## Summary: minimum direct gaps of crystals of three elements

Using CP2K 2026.2 with PBEsol, I calculated the minimum direct gaps of 11 crystals of three elements, and these are the values. The geometries used here had been relaxed with PBE+D3(BJ) in advance. I list the mean atomic mass for reference. It comes from the formula, not from the calculations.

```
crystal         mean atomic mass (u)  minimum direct gap (eV)
TaVO5 (P2_1/m)                  44.6                    2.112
TiBrN (Pmmn)                    47.3                    0.539
MgHfO3 (P4mm)                   50.2                    2.422
TiAsCl (P3m1)                   52.7                    0.829
ZrHfS4 (C2/m)                   66.3                    0.647
Hf2TiS6 (C2/m)                  66.4                    0.296
HfSnS4 (P-3m1)                  70.9                    1.608
TaSbC2 (R3m)                    81.7                    1.406
HfSeS (Pm)                      96.5                    0.337
HfSeS (P3m1)                    96.5                    1.566
W4Te3Se5 (Cm)                  126.1                    0.891
```

There is no clear pattern connecting the minimum direct gap with the mean atomic mass in these data.